The table below gives band gaps for 8 crystals of space group P-43m that contain silicon, calculated with PBEsol using FLEUR MaX-R8.1. Keep in mind that the mean atomic mass is fixed by the formula alone and is not a calculated result.

| crystal | band gap (eV) | mean atomic mass (u) |
|---|---|---|
| Si3Ge4Sn | 0.2 | 61.7 |
| Si3Ge5 | 0.3 | 55.9 |
| Si5Sn3 | 0.4 | 62.1 |
| Hf3TiNi4Si4 | 0.7 | 77.5 |
| HfTi3Ni4Si4 | 0.8 | 55.8 |
| Si3C5 | 1.2 | 18.0 |
| Si3GeC4 | 1.5 | 25.6 |
| SiGe3C4 | 1.6 | 36.8 |

The band gap ranges from 0.2 eV for Si3Ge4Sn to 1.6 eV for SiGe3C4. As a rule, the band gap is smaller where the mean atomic mass is higher. This is a tendency, not a strict law. Hf3TiNi4Si4 and Si3Ge4Sn go against this tendency. Hf3TiNi4Si4 has the higher mean atomic mass of the two (77.5 u against 61.7 u), yet its band gap (0.7 eV) is larger than that of Si3Ge4Sn (0.2 eV). Averaging the band gap over the 3 crystals that contain carbon gives 1.4 eV. The same average over the other crystals gives 0.5 eV.